### Calculated volume per atom and density for crystals that contain carbon

We use VASP 6.6.1 to calculate, with PBE, the volume per atom and density of 7 crystals that contain carbon. The table collects the results. The mean atomic mass does not come from the calculations. It follows from the formula.

| crystal | volume per atom (Å³) | density (g/cm³) | mean atomic mass (u) |
|---|---|---|---|
| Sc4CN3 (Pm-3m) | 11.8 | 4.1 | 29.23 |
| V4Al2CO (P-3m1) | 11.8 | 5.0 | 35.72 |
| Zr3TaC4 (R-3m) | 12.5 | 8.3 | 62.83 |
| HfSi4C5 (Imm2) | 11.5 | 5.1 | 35.09 |
| LuYIr6B3C (P-6m2) | 13.4 | 15.1 | 121.80 |
| Ti3Ta5C4 (P3m1) | 13.5 | 11.2 | 91.37 |
| HfSi3C4 (P3m1) | 11.8 | 5.5 | 38.85 |

We find the highest density for LuYIr6B3C, at 15.1 g/cm³, and the lowest density for Sc4CN3, at 4.1 g/cm³. Crystals with a higher mean atomic mass mostly have a higher density as well. Compare V4Al2CO and HfSi4C5. The mean atomic mass of V4Al2CO is higher, 35.72 u against 35.09 u, but its density is lower: 5.0 g/cm³ against 5.1 g/cm³. We obtain the density by dividing the mean atomic mass by the volume per atom. If the mass is in u and the volume in Å³, a factor of 1.6605 converts the result to g/cm³.